Crystals that contain tin compared by density of states near the Fermi level and Fermi velocity

For 7 crystals that contain tin, we calculated the density of states near the Fermi level and Fermi velocity with SCAN, using VASP, and collect the results here. Before these calculations, the crystal structures were relaxed with PBEsol. Mean atomic mass is set by the formula alone and is not a calculated quantity.

| crystal | structure | DOS within 0.2 eV of the Fermi level (states/eV per atom) | mean Fermi velocity (×10⁵ m/s) | mean atomic mass (u) |
|---|---|---|---|---|
| Ag2AuSn | P4/mmm | 0.298 | 11.85 | 132.9 |
| InAgSn | Imm2 | 0.363 | 11.70 | 113.8 |
| PtSn | NiAs type | 0.336 | 10.43 | 156.9 |
| Au2PdSn | Heusler | 0.410 | 8.73 | 154.8 |
| Ni2AuSn | P4/mmm | 0.519 | 4.25 | 108.3 |
| Co2AuSn | P4/mmm | 0.648 | 4.03 | 108.4 |
| MnSnPN | P3m1 | 0.341 | 3.72 | 54.7 |

Broadly, a higher Fermi velocity goes with a higher mean atomic mass in this set. Compare Ag2AuSn and PtSn: Ag2AuSn has the higher Fermi velocity, 11.85 ×10⁵ m/s against 10.43 ×10⁵ m/s, yet its mean atomic mass of 132.9 u is lower than the 156.9 u found for PtSn. Here too the tendency fails, for InAgSn and Au2PdSn. InAgSn has the higher Fermi velocity (11.70 ×10⁵ m/s against 8.73 ×10⁵ m/s), and still its mean atomic mass is lower (113.8 u against 154.8 u for Au2PdSn).